We calculated the densities of states near the Fermi level of 8 crystals of space group Fd-3m with PBEsol. The calculations used FLEUR. The table gives the results. We used structures relaxed with r2SCAN. Mean atomic masses are taken from the formula alone.

```
crystal  DOS within 0.2 eV of the Fermi level (states/eV per atom)  mean atomic mass (u)
ZnAg                                                         0.250                    87
VW                                                           0.907                   117
Nb                                                           1.037                    93
LiIn                                                         0.232                    61
ZnCu                                                         0.250                    64
ZnCd                                                         0.365                    89
LiZn                                                         0.307                    36
TaW                                                          0.719                   182
```

The density of states near the Fermi level ranges from 0.232 states/eV per atom for LiIn to 1.037 states/eV per atom for Nb. Mean atomic mass and density of states near the Fermi level mostly rise together. A higher mean atomic mass usually comes with a higher density of states near the Fermi level. Compare TaW with Nb. The mean atomic mass of TaW is higher, at 182 u against 93 u. But its density of states near the Fermi level is lower, at 0.719 states/eV per atom against 1.037 states/eV per atom. On average, the density of states near the Fermi level is 0.293 states/eV per atom for the 4 crystals that contain zinc. For the rest, it is 0.724 states/eV per atom.